Crystals that contain oxygen compared by net spin moment per atom and volume per atom

Each row gives the calculated net spin moment per atom and volume per atom of one of 19 crystals that contain oxygen (r2SCAN, the unnamed code).

```
crystal    structure  net moment per atom (μB)  volume per atom (Å³)
Ba2NbRuO6     P4/mmm                      0.12                 13.38
TaGaCu4O8      I-4m2                      0.29                 11.43
NbNiO4          P2/c                      0.17                 10.27
MnO         wurtzite                      2.50                 13.53
NbFeO4          P2/c                      0.83                 10.90
Ti2CoNiO6         R3                      0.50                 10.11
VWO4          Pmn2_1                      0.36                 11.46
NaCrO2          C2/m                      0.00                 10.11
ScCrO3           R3c                      0.00                 10.51
Ti5VO10         Amm2                      0.31                 11.55
Mg4VO5          I4/m                      0.30                  9.48
Ba2CuP2O8       C2/m                      0.08                 16.03
GdYCuO4         Cmcm                      1.00                 12.52
La2AlFeO6      Fm-3m                      0.50                 11.44
Li4VCO6           C2                      0.08                  9.67
Sr2NiWO6        I4/m                      0.20                 12.21
NiCu3O4         Fmmm                      0.35                 10.47
Y2NiO4        I4/mmm                      0.00                 11.87
La2InFeO6        R-3                      0.50                 13.12
```

Ba2NbRuO6 and MnO almost match in volume per atom (13.38 Å³ against 13.53 Å³). Their net spin moments per atom, 0.12 μB and 2.50 μB, do not. Sorting by volume per atom gives no clear order in net spin moment per atom.